This table holds minimum direct gap and volume per atom for 6 crystals of space group P3m1. The values come from B1WC calculations in VASP.

| crystal | minimum direct gap (eV) | volume per atom (Å³) |
|---|---|---|
| HgCdTe2 | 0.669 | 34.01 |
| HfZnN2 | 3.852 | 11.77 |
| MgHgTe2 | 1.082 | 33.58 |
| HgZnTe2 | 0.926 | 30.85 |
| TiZnN2 | 2.515 | 10.36 |
| ZrZnN2 | 3.940 | 12.04 |

The volume per atom tends to be smaller where the minimum direct gap is larger. ZrZnN2 runs against this: its minimum direct gap is larger than that of TiZnN2 (3.940 eV against 2.515 eV), but its volume per atom is larger (12.04 Å³ against 10.36 Å³).